# Computed formation energy, band gap and mean nearest-neighbour distance for a set of crystals of space group P6_3mc

The table contains 11 crystals of space group P6_3mc. For each crystal it shows the formation energy, band gap and mean nearest-neighbour distance, calculated with r2SCAN+rVV10 in the unnamed code.

| crystal | formation energy (eV/atom) | band gap (eV) | mean nearest-neighbour distance (Å) |
|---|---|---|---|
| NbNiGe | -0.456 | 0.00 | 2.464 |
| GaS | -0.832 | 1.87 | 2.328 |
| HfSiO4 | -3.219 | 5.19 | 1.669 |
| ZrNiGe | -0.847 | 0.00 | 2.494 |
| TaNiGe | -0.372 | 0.00 | 2.460 |
| GaInSe2 | -0.637 | 0.92 | 2.555 |
| MoTe2 | -0.298 | 0.96 | 2.721 |
| GaInTe2 | -0.403 | 0.49 | 2.683 |
| WTeSe | -0.320 | 0.94 | 2.601 |
| GaInS2 | -0.756 | 1.48 | 2.429 |
| HfNiGe | -0.787 | 0.00 | 2.480 |

Crystals with a larger mean nearest-neighbour distance mostly have a higher formation energy as well. This is a tendency, not a strict rule. ZrNiGe and TaNiGe do not follow this tendency. ZrNiGe has the larger mean nearest-neighbour distance (2.494 Å against 2.460 Å), but its formation energy is lower (-0.847 eV/atom against -0.372 eV/atom). Consider the series GaInS2 2.429 Å, GaInSe2 2.555 Å, GaInTe2 2.683 Å. One element is replaced by the next one down the same group, and each time the mean nearest-neighbour distance increases. The mean nearest-neighbour distance is largest for MoTe2, at 2.721 Å, and smallest for HfSiO4, at 1.669 Å.